**Table of formation energy, mean nearest-neighbour distance and density for crystals that contain zirconium**

We calculated the formation energy, mean nearest-neighbour distance and density of 9 crystals that contain zirconium with PET-OMat-S, using UPET. The table collects the results. Mean atomic mass is given for reference. It is determined by the formula, not computed.

```
crystal,formation energy (eV/atom),mean nearest-neighbour distance (Å),density (g/cm³),mean atomic mass (u)
Zr4Si7Ge (C2),-0.55,2.664,5.18,52.84
Zr4Ir7Ge6 (Im-3m),-0.76,2.650,12.76,126.25
ZrTiSiN (R3m),-1.09,2.295,5.30,45.30
ZrTiS4 (P-4m2),-1.12,2.473,3.75,44.56
Zr3Ti3N4 (Cm),-1.40,2.124,5.96,47.33
Zr2AlN3 (I4/mmm),-1.47,2.126,6.23,41.91
Zr3HfN4 (P-3m1),-1.77,2.288,8.76,63.52
ZrHf3Ti2N6 (Pm),-1.79,2.199,10.03,67.21
ZrHf6TiN8 (Fm-3m),-1.80,2.238,11.95,82.63
```

The formation energy ranges from -1.80 eV/atom for ZrHf6TiN8 up to -0.55 eV/atom for Zr4Si7Ge. Crystals with a higher formation energy mostly have a larger mean nearest-neighbour distance too. Zr3Ti3N4 and ZrHf6TiN8 go against this. Zr3Ti3N4 has the higher formation energy, -1.40 eV/atom to -1.80 eV/atom, while its mean nearest-neighbour distance of 2.124 Å is smaller than the 2.238 Å of ZrHf6TiN8. Averaged over the 6 crystals that contain nitrogen, the formation energy is -1.55 eV/atom. Over the remaining ones it is -0.81 eV/atom.